### Crystals that contain antimony: volume per atom and density

Here are the calculated volume per atom and density of 14 crystals that contain antimony. Method: PBE, run in GPAW. The column with mean atomic mass needs no calculation. The formula fixes it.

```
crystal,structure,mean atomic mass (u),volume per atom (Å³),density (g/cm³)
Hg2SbBr,P3m1,150.7,32.7,7.650
ScNiSb,half-Heusler,75.1,19.0,6.572
HgSbTe2,P-6m2,144.4,37.6,6.378
GeSb2Te4,I-4m2,118.1,32.2,6.093
HgSbSe2,P3m1,120.1,35.1,5.684
SrZrGaSb,Amm2,92.6,27.6,5.574
GaInSb2,R3m,107.0,33.0,5.385
AlB2Sb3,Imm2,69.0,21.8,5.265
Al2In2Sb2AsP,Pm,79.1,28.7,4.579
AlGaSbAs,Pc,73.3,26.7,4.555
RbSb2,C2/m,109.7,42.2,4.315
KSb2,C2/m,94.2,39.5,3.965
K4BiSbO5,Amm2,51.6,22.7,3.770
Ca2Li2SbAs,Pmm2,48.5,24.0,3.359
```

Of all crystals here, RbSb2 has the largest volume per atom (42.2 Å³) and ScNiSb the smallest volume per atom (19.0 Å³). Where the mean atomic mass is higher, the volume per atom is usually larger too.

Hg2SbBr and RbSb2 break the trend. With 150.7 u, the mean atomic mass of Hg2SbBr is higher than the 109.7 u of RbSb2. The volume per atom of Hg2SbBr is smaller, though: 32.7 Å³ against 42.2 Å³. For the 3 crystals that contain mercury, the volume per atom averages 35.1 Å³. The remaining crystals average 28.9 Å³.